## Computed electron affinity and ionisation energy for a set of films that contain phosphorus

This table lists 8 films that contain phosphorus together with their electron affinity and ionisation energy, each computed with r2SCAN+SOC as implemented in the unnamed code. All structures had been optimised with PBEsol before the present calculations.

```json
[
  {"crystal": "ThAgPO(100)", "crystal structure": "–", "film": "8 Å, Th at the surface", "electron affinity (eV)": 3.1, "ionisation energy (eV)": 3.3},
  {"crystal": "ThHfAg2P2O2(100)", "crystal structure": "–", "film": "8 Å, Hf at the surface", "electron affinity (eV)": 3.6, "ionisation energy (eV)": 4.1},
  {"crystal": "Ga3Bi2P(100)", "crystal structure": "Imm2", "film": "4.2 Å", "electron affinity (eV)": 3.6, "ionisation energy (eV)": 4.7},
  {"crystal": "ThZrAg2P2O2(100)", "crystal structure": "–", "film": "8 Å, Zr at the surface", "electron affinity (eV)": 3.6, "ionisation energy (eV)": 4.0},
  {"crystal": "TaPC2(11-20)", "crystal structure": "R3m", "film": "6.1 Å", "electron affinity (eV)": 3.8, "ionisation energy (eV)": 4.1},
  {"crystal": "Ga5Sb2P3(110)", "crystal structure": "–", "film": "10 Å, Sb at the surface", "electron affinity (eV)": 4.1, "ionisation energy (eV)": 4.2},
  {"crystal": "InBP2(11-20)", "crystal structure": "R3m", "film": "3.6 Å", "electron affinity (eV)": 4.1, "ionisation energy (eV)": 5.6},
  {"crystal": "GaP(110)", "crystal structure": "–", "film": "10 Å, P at the surface", "electron affinity (eV)": 4.4, "ionisation energy (eV)": 5.6}
]
```

On the whole, the data show a positive tendency, with a higher ionisation energy mostly found alongside a larger electron affinity. Comparing TaPC2(11-20) with Ga3Bi2P(100) illustrates a departure from the trend. With an electron affinity of 3.8 eV against 3.6 eV, TaPC2(11-20) might be expected to follow the pattern, yet its ionisation energy of 4.1 eV is lower than the 4.7 eV found for Ga3Bi2P(100). Averaged over the 3 crystals that contain oxygen, the ionisation energy is 3.8 eV. For the other crystals the mean is 4.8 eV.